**Log entry, point defects in crystals that contain hafnium: distance to the site's neighbours and change in volume per atom**

For this entry we calculated the distance to the site's neighbours and change in volume per atom of 15 point defects in crystals that contain hafnium, using MACE-MPA-0 as implemented in MACE.

| crystal | crystal structure | defect | mean distance to neighbours (Å) | change in volume (%) |
|---|---|---|---|---|
| Hf8C5 | R-3m | 3.12% Ta | 2.176 | −0.40 |
| HfCo2Si2 | I4/mmm | Ni-doped, cell of 25 atoms | 2.262 | 0.12 |
| HfC | P6_3/mmc | Al-doped, cell of 32 atoms | 2.199 | −0.66 |
| HfTiN2 | P4/mmm | Zr-doped, cell of 32 atoms | 2.247 | 0.44 |
| HfTi3O8 | C222 | Nb-doped, cell of 36 atoms | 2.012 | 1.86 |
| Hf4Al3 | P6/mmm | Ga-doped, cell of 28 atoms | 2.925 | −0.30 |
| HfNb3C4 | R-3m | Zr-doped, cell of 32 atoms | 2.315 | 0.31 |
| Hf2CuAuSi4 | P-4m2 | Mn-doped, cell of 32 atoms | 2.600 | 0.12 |
| ZrHfAs2 | P-6m2 | 6.25% Sb | 2.824 | 1.45 |
| ZrHfN2 | P-6m2 | Mo-doped, cell of 36 atoms | 2.276 | −0.94 |
| HfAlPd | half-Heusler | 6.25% Ag | 2.736 | 0.23 |
| Hf4CN2 | I-4m2 | O-doped, cell of 35 atoms | 2.346 | 0.27 |
| HfTa4C5 | R-3m | 5% N | 2.268 | −0.13 |
| Hf2Pd | I4/mmm | 5.56% Zr | 3.156 | 0.15 |
| HfSiO4 | I4_1/amd | 16.7% Al | 1.744 | 0.85 |

- Plotting the change in volume per atom against the distance to the site's neighbours for this set gives no clear pattern.
- Zr-doped HfNb3C4 and Mo-doped ZrHfN2 have nearly the same distance to the site's neighbours, 2.315 Å and 2.276 Å, but clearly different values of the change in volume per atom, 0.31 % and −0.94 %.
- The largest change in volume per atom belongs to Nb-doped HfTi3O8, with 1.86 %, and the smallest change in volume per atom to Mo-doped ZrHfN2, with −0.94 %.